### Point defects in crystals that contain phosphorus: calculated maximum gap near the Fermi level and outward shift of the neighbours

Listed below are 9 point defects in crystals that contain phosphorus with their maximum gap near the Fermi level and outward shift of the neighbours, all calculated with PBEsol using VASP 6.6.1.

| crystal | crystal structure | defect | max. gap near the Fermi level (eV) | mean outward shift of neighbours (Å) |
|---|---|---|---|---|
| Al2InP3 | Imm2 | Al-on-In antisite, cell of 30 atoms | 1.5 | -0.14 |
| Al3Ga2InP6 | Cm | Al vacancy (site 3 of 3), cell of 23 atoms | 1.1 | -0.17 |
| Al4GaAs2P3 | R3m | P-on-As antisite (next to 1 Al and 3 Ga), cell of 30 atoms | 1.1 | -0.06 |
| Cd2SbPS6 | – | Sb-on-Cd antisite, sheet, cell of 30 atoms | 0.9 | 0.04 |
| AlIn5As2P4 | P3m1 | Al-on-In antisite (site 4 of 5), cell of 36 atoms | 0.6 | -0.14 |
| Al2InAsP2 | P3m1 | As-on-P antisite (next to 3 Al and 1 In), cell of 24 atoms | 0.6 | 0.06 |
| Ga3In2As3P2 | Cm | As-on-Ga antisite (next to 2 As and 2 P), cell of 30 atoms | 0.4 | 0.12 |
| AlGa4InP6 | Cm | Ga-on-P antisite (site 2 of 6), cell of 24 atoms | 0.4 | 0.07 |
| Al2GaInP4 | R3m | Ga-on-P antisite (next to 3 Al and 1 Ga), cell of 32 atoms | 0.3 | 0.10 |

The largest outward shift of the neighbours in the table belongs to the As-on-Ga antisite in Ga3In2As3P2, at 0.12 Å, and the smallest to the Al vacancy in Al3Ga2InP6, at -0.17 Å. The maximum gap near the Fermi level tends to fall as the outward shift of the neighbours rises across the table. The Al-on-In antisite in Al2InP3 and the Al vacancy in Al3Ga2InP6 are one exception to this tendency: the Al-on-In antisite in Al2InP3 has the larger outward shift of the neighbours (-0.14 Å against -0.17 Å), yet its maximum gap near the Fermi level is larger (1.5 eV against 1.1 eV).